### Computed substitution energy and distance to the site's neighbours across silicon-doped crystals that contain nitrogen

Listed below are the substitution energy and distance to the site's neighbours of 10 silicon-doped crystals that contain nitrogen. The numbers come from calculations with MACE-MPA-0 as the method and MACE as the code.

| crystal | crystal structure | defect | substitution energy (eV) | mean distance to neighbours (Å) |
|---|---|---|---|---|
| AlBN2 | P-4m2 | Si-doped, −1% biaxial strain in the (001) plane, cell of 32 atoms | 0.4 | 1.74 |
| YSc4N5 | R-3m | Si-doped, cell of 30 atoms | 5.1 | 2.53 |
| TiHgN2 | P3m1 | Si-doped, cell of 36 atoms | 2.9 | 2.54 |
| Ga5InN6 | R3 | Si-doped, cell of 24 atoms | -1.1 | 1.79 |
| GaAl3N4 | Pm | Si-doped, cell of 32 atoms | 0.8 | 1.79 |
| Al5GaAs2N4 | P3m1 | Si-doped, cell of 48 atoms | 5.3 | 2.30 |
| GaAlN2 | P3m1 | Si-doped, cell of 48 atoms | 1.0 | 1.81 |
| AlGa4N5 | R3m | Si-doped, cell of 40 atoms | -1.0 | 1.80 |
| YSc3AlN5 | Cm | Si-doped, cell of 30 atoms | 5.3 | 2.57 |
| GaInN2 | R-3m | Si-doped, cell of 28 atoms | -1.4 | 1.97 |

In the distance to the site's neighbours column, the top value is found for Si-doped YSc3AlN5 and the bottom value for Si-doped AlBN2, 2.57 Å and 1.74 Å respectively. In most pairs of crystals, the one with the larger distance to the site's neighbours also has the higher substitution energy. Compare Si-doped GaInN2 with Si-doped GaAl3N4: although Si-doped GaInN2 has the larger distance to the site's neighbours, 1.97 Å as opposed to 1.79 Å, its substitution energy (-1.4 eV) is lower than that of Si-doped GaAl3N4 (0.8 eV). The comparison of Si-doped TiHgN2 with Si-doped Al5GaAs2N4 shows yet another exception of the same kind. With 2.54 Å, Si-doped TiHgN2 has the larger distance to the site's neighbours (against 2.30 Å for Si-doped Al5GaAs2N4), and still its substitution energy, 2.9 eV, is lower than the 5.3 eV obtained for Si-doped Al5GaAs2N4. If only the 6 crystals that contain gallium are taken, the mean distance to the site's neighbours is 1.91 Å. For the crystals that remain it is 2.34 Å. Each defect is taken as neutral, and any atom added or removed is exchanged with the pure element.